**Debye temperature and shear modulus across crystals that contain aluminium**

For 9 crystals that contain aluminium, Debye temperature and shear modulus were calculated with PET-OMat-S using UPET. The results are tabulated below. Not all of these crystals are necessarily possible to make. Calculations like these do not decide this, and some exist only on paper.

| crystal | structure | elastic Debye temperature (K) | shear modulus (GPa) |
|---|---|---|---|
| AlIn4P2N3 | R3m | 310.0 | 31.9 |
| AlW4S8 | F-43m | 301.6 | 40.7 |
| Al2Cu2Pt | R3m | 310.7 | 44.7 |
| HfAlCu | half-Heusler | 338.7 | 59.4 |
| Al6CoNi4Pt | P4/mmm | 437.5 | 67.0 |
| AlNiCuIr | Pmmm | 357.7 | 69.7 |
| Hf4Al2CN | P-3m1 | 397.1 | 94.5 |
| TiNbAl3PtRu4 | Amm2 | 435.6 | 95.9 |
| Al6InN7 | R-3m | 917.2 | 165.2 |

The shear modulus and the Debye temperature largely follow each other: a higher shear modulus usually comes with a higher Debye temperature. Hf4Al2CN departs from this. Its shear modulus is higher than that of Al6CoNi4Pt (94.5 GPa against 67.0 GPa), yet its Debye temperature is lower (397.1 K against 437.5 K). Of the crystals listed, Al6InN7 has the highest shear modulus (165.2 GPa) and AlIn4P2N3 the lowest shear modulus (31.9 GPa).